**A look at crystals of space group I4_1/a through their band gaps**

For 8 crystals of space group I4_1/a, we calculated the band gaps with SCAN, using VASP. The results are collected in the table that follows. The atomic positions and cell shapes come from an earlier relaxation with r2SCAN, a different method from the one used for the values themselves. The mean atomic mass in the table is not a result of the calculations. It follows directly from the chemical formula.

| crystal | mean atomic mass (u) | band gap (eV) |
|---|---|---|
| ZrHfO4 | 55.62 | 4.807 |
| ZnAu2O4 | 74.76 | 1.652 |
| ZnCu2O4 | 36.64 | 0.843 |
| BaMoO4 | 49.55 | 4.430 |
| CaMoO4 | 33.34 | 3.741 |
| NaReO4 | 45.53 | 3.847 |
| AuSn4 | 134.36 | 0.000 |
| BiVO4 | 53.99 | 2.361 |

In this table, the band gap and the mean atomic mass show no clear relation to each other. The band gap ranges from 0.000 eV for AuSn4 up to 4.807 eV for ZrHfO4.